# Calculated volume per atom and density of crystals that contain carbon

This table gives the volume per atom and density for 11 crystals that contain carbon. The values come from calculations with r2SCAN+rVV10, done in the unnamed code. The mean atomic mass depends only on the formula, not on the calculations.

```
crystal  structure  volume per atom (Å³)  density (g/cm³)  mean atomic mass (u)
Co2C          Pnnm                 8.811            8.159                 43.29
V4C3O         Cmmm                 8.964            5.923                 31.98
Li4VCO6         C2                 9.540            2.708                 15.56
Ti4C3N       Pm-3m                 9.897            5.065                 30.19
Hf2VCN2       P3m1                10.845           11.431                 74.66
ZrWC2        P-6m2                11.335           10.954                 74.77
Ge5C7         P3m1                11.344            5.455                 37.27
Si4GeC3        R3m                13.342            3.438                 27.63
NaCNO           Cm                13.389            2.016                 16.25
Si2GeC         R3m                15.079            3.877                 35.20
Zr2CS2      I4/mmm                20.835            4.122                 51.72
```

The table shows a link between the two properties. A higher mean atomic mass mostly comes with a higher density. Zr2CS2 and V4C3O go against this tendency. The mean atomic mass of Zr2CS2 is higher, 51.72 u against 31.98 u. Yet its density is lower, 4.122 g/cm³ against 5.923 g/cm³. The atoms of Zr2CS2 occupy more space than those of V4C3O, at 20.835 Å³ against 8.964 Å³ per atom. This outweighs their greater mass. So Zr2CS2 is the less dense crystal. The mean density is 3.549 g/cm³ for the 3 crystals that contain oxygen. It is 6.563 g/cm³ for the remaining crystals. Of all crystals in the table, Hf2VCN2 has the highest density, at 11.431 g/cm³. The lowest density belongs to NaCNO, at 2.016 g/cm³.